**Values of band gap, electron affinity and ionisation energy in single layers that contain sulfur**

This table covers 14 single layers that contain sulfur. Their band gap, electron affinity and ionisation energy were obtained from calculations with LDA in GPAW 26.7.0. The crystal structures were relaxed beforehand with PBE.

```
crystal,band gap (eV),electron affinity (eV),ionisation energy (eV)
ScBiS3,2.0,4.72,6.731
WMo2S6,1.7,4.45,6.126
NbReWS6,1.3,4.72,5.980
WMoTe2S2,1.2,3.99,5.213
Sb2S3,1.1,4.46,5.568
Bi2Te2S,0.8,4.87,5.693
Hf3Se2S4,0.8,5.34,6.138
ZrTiPtS6,0.8,5.53,6.319
Bi6Te6Se2S,0.8,4.92,5.692
Bi5SbS9,0.8,5.64,6.411
Sc2Sb2Te3SeS2,0.7,4.95,5.642
BiPS3,0.5,5.60,6.134
ZrSeS,0.5,5.58,6.061
MnPtS4,0.4,5.95,6.372
```

MnPtS4 shows the largest electron affinity in the table (5.95 eV), while WMoTe2S2 shows the smallest electron affinity (3.99 eV). As the band gap increases, the electron affinity tends to decrease. ScBiS3 has a larger band gap than WMoTe2S2 (2.0 eV against 1.2 eV), yet its electron affinity is larger, at 4.72 eV against 3.99 eV. Likewise, Bi5SbS9 and Sc2Sb2Te3SeS2 do not follow the pattern. With 0.8 eV, Bi5SbS9 has the larger band gap of the two, compared with 0.7 eV for Sc2Sb2Te3SeS2, yet the electron affinity of Bi5SbS9 (5.64 eV) is larger than that of Sc2Sb2Te3SeS2 (4.95 eV). Averaged over the 3 crystals that contain tungsten, the electron affinity is 4.39 eV, compared with 5.23 eV for the remaining entries.